## The band gaps of crystals that contain oxygen

With WC in FLEUR MaX-R8.1, the band gaps were calculated for 8 crystals that contain oxygen, and the table collects the results. The crystal structures had been relaxed beforehand with PBEsol. Only the mean atomic mass is taken directly from the formula.

```
crystal             band gap (eV)  mean atomic mass (u)
Gd2O3 (P-3m1)               2.956                    72
SrZr2SnO6 (P4/mmm)          2.851                    48
Ca6Ge2SO (C2/m)             0.593                    43
WO3 (P4/nmm)                0.583                    58
BaSrRu2O6 (Amm2)            0.000                    52
In2CO (P3m1)                0.000                    64
Ru2GeO (P-6m2)              0.000                    73
TaNbRu2O8 (Immm)            0.000                    50
```

Nearly equal in mean atomic mass (72 u and 73 u), Gd2O3 and Ru2GeO differ clearly in band gap (2.956 eV and 0.000 eV). Across these crystals, the mean atomic mass gives no clear indication of the band gap.